# Calculated work function and density of states near the Fermi level of single layers

The table lists the work function and density of states near the Fermi level of 9 single layers. All values were calculated with PBE in Quantum ESPRESSO 7.5. Before these calculations, the structures had been relaxed with PBE+D3(BJ).

\begin{tabular}{lrr}
\hline
crystal & work function (eV) & DOS within 0.2 eV of the Fermi level (states/eV per atom) \\
\hline
TaMoS4 & 5.9 & 0.442 \\
YCl & 4.8 & 1.584 \\
Bi3N4 & 6.3 & 0.626 \\
TiTe2 & 4.7 & 0.486 \\
NbSbSe4 & 5.3 & 0.210 \\
TaSe2 & 5.3 & 0.801 \\
NbSe2 & 4.9 & 0.700 \\
ReWS4 & 4.4 & 0.483 \\
VS2 & 5.5 & 0.778 \\
\hline
\end{tabular}

The density of states near the Fermi level ranges from 0.210 states/eV per atom for NbSbSe4 to 1.584 states/eV per atom for YCl. Compare the density of states near the Fermi level with the work function. No clear pattern appears.